## Band gap and lattice parameter b of crystals of space group Cmmm that contain oxygen

This table covers 7 crystals of space group Cmmm that contain oxygen. For each crystal it gives the band gap and lattice parameter b. The values come from calculations with RPBE, run in VASP.

| crystal | band gap (eV) | b (Å) |
|---|---|---|
| BaSrHf2O6 | 3.6 | 8.3977 |
| WMoO4 | 0.0 | 7.0903 |
| HfWO4 | 0.0 | 7.0418 |
| TiWO4 | 0.0 | 6.9798 |
| VWO4 | 0.0 | 6.9105 |
| TiSnO4 | 1.6 | 6.7936 |
| GeSnO4 | 0.5 | 6.7101 |

Sorting these crystals by lattice parameter b gives no clear pattern in the band gap. The largest lattice parameter b belongs to BaSrHf2O6. The smallest lattice parameter b belongs to GeSnO4.